**Summary of elastic constant C13, lattice parameter c and mean nearest-neighbour distance for crystals of space group R3c that contain oxygen**

Listed here are 13 crystals of space group R3c that contain oxygen with their elastic constant C13, lattice parameter c and mean nearest-neighbour distance, all calculated at the PBEsol level using the unnamed code.

```
crystal,C13 (GPa),c (Å),mean nearest-neighbour distance (Å)
YInO3,102,14.738,2.152
NaBiO3,68,14.195,2.137
CdSnO3,110,14.057,2.084
HfCdO3,130,14.376,2.082
ScInO3,119,14.417,2.071
MnBiO3,78,13.614,2.045
MgHfO3,99,14.175,2.032
ZnSnO3,122,14.010,2.004
ScGaO3,116,13.740,1.959
AlInO3,92,13.341,1.934
ScAlO3,99,13.153,1.912
MgTiO3,98,13.694,1.888
AlGaO3,123,13.199,1.885
```

YInO3 has the largest mean nearest-neighbour distance in the table (2.152 Å), and AlGaO3 the smallest mean nearest-neighbour distance (1.885 Å). On the whole, the lattice parameter c is larger where the mean nearest-neighbour distance is larger. Not every pair fits. NaBiO3 has a mean nearest-neighbour distance of 2.137 Å and ScInO3 one of 2.071 Å, yet the lattice parameter c of NaBiO3 (14.195 Å) is smaller than that of ScInO3 (14.417 Å). The series ScAlO3 1.912 Å, ScGaO3 1.959 Å, ScInO3 2.071 Å changes one element down a group, and the mean nearest-neighbour distance increases each time.